Calculated values of Young's modulus, elastic constant C11 and formation energy follow for 10 crystals of space group R3m that contain sulfur. Method: PET-MAD-S 1.6+D3(BJ). Program: UPET. Mean atomic mass is not a calculated result. It follows from the formula.

```
crystal      mean atomic mass (u)  Young's modulus (GPa)  C11 (GPa)  formation energy (eV/atom)
CdHg4S5                     107.5                   31.6         78                      -0.385
NaGaTeS                      63.1                   17.4         49                      -0.871
Zn2Cd3Te3S2                  91.5                   34.8         72                      -0.625
In2SeS                       85.2                   41.7         76                      -0.709
MoS2                         53.4                   99.5        242                      -1.075
Mo2TeSe2S                    84.9                   67.3        159                      -0.687
GaInS2                       62.2                   51.4         96                      -0.766
Bi3SbS6                      94.1                   54.4         87                      -0.458
KGaTeS                       67.1                   40.3         48                      -0.853
LiGaTeS                      59.1                   42.4         71                      -0.971
```

At the top of the range in Young's modulus stands MoS2, with 99.5 GPa. At the bottom stands NaGaTeS, with 17.4 GPa. The Young's modulus and the elastic constant C11 broadly rise together in this table. One exception: LiGaTeS has a higher Young's modulus than CdHg4S5, 42.4 GPa against 31.6 GPa, but a lower elastic constant C11, 71 GPa against 78 GPa. There is no steady trend in the Young's modulus across LiGaTeS 42.4 GPa, NaGaTeS 17.4 GPa, KGaTeS 40.3 GPa, a series in which one element descends one group.

Not all of these crystals need be possible to make. Some of them exist only on paper, and calculations like these cannot tell which.